Films that contain germanium and their calculated work function and density of states near the Fermi level

All values of work function and density of states near the Fermi level in the table refer to 17 films that contain germanium and were computed with CP2K at the optB88-vdW level. All calculations were carried out on structures that had been relaxed beforehand using PBEsol.

| crystal | crystal structure | film | work function (eV) | DOS within 0.2 eV of the Fermi level (states/eV per atom) |
|---|---|---|---|---|
| BaCaGeSn(010) | – | 9 Å, Ba at the surface | 2.98 | 0.642 |
| Zr2SiGe(010) | Pmn2_1 | 14.0 Å | 3.02 | 0.502 |
| Ca2GeSn(010) | – | 9 Å, Ca at the surface | 3.58 | 0.658 |
| TiSiGe(110) | F222 | 8.4 Å | 4.03 | 0.551 |
| TiGe2(100) | Fddd | 5.0 Å | 4.18 | 0.734 |
| SrNi2Ge2(101) | I4/mmm | 7.7 Å | 4.38 | 0.578 |
| Hf2Ge3Pb(100) | – | 8 Å, Pb at the surface | 4.38 | 0.571 |
| MoSiGe(110) | I4mm | 6.9 Å | 4.47 | 0.686 |
| Ta3Si2Ge4(001) | C2 | 13.4 Å | 4.50 | 0.632 |
| Si2GeC(010) | Cm | 8.6 Å | 4.57 | 0.142 |
| RhGe(001) | Pnma | 12.9 Å | 4.57 | 0.462 |
| Hf2Ge3Sn(100) | – | 8 Å, Sn at the surface | 4.59 | 0.617 |
| HfGe2(100) | – | 8 Å, Ge at the surface | 4.71 | 0.680 |
| Hf2SiGe3(100) | – | 8 Å, Si at the surface | 4.73 | 0.704 |
| Pt2Ge3(001) | Pnma | 9.3 Å | 4.79 | 0.338 |
| NiPd2IrGe2(001) | P-4m2 | 6.4 Å | 4.82 | 0.663 |
| Pt2SiGe(010) | P2_1/m | 5.5 Å | 4.95 | 0.470 |

The density of states near the Fermi level is highest for TiGe2(100) (0.734 states/eV per atom) and lowest for Si2GeC(010) (0.142 states/eV per atom). No systematic connection between the work function and the density of states near the Fermi level is apparent in these data. The work function of Pt2Ge3(001) (4.79 eV) is close to that of NiPd2IrGe2(001) (4.82 eV), yet the two differ markedly in density of states near the Fermi level, with 0.338 states/eV per atom against 0.663 states/eV per atom.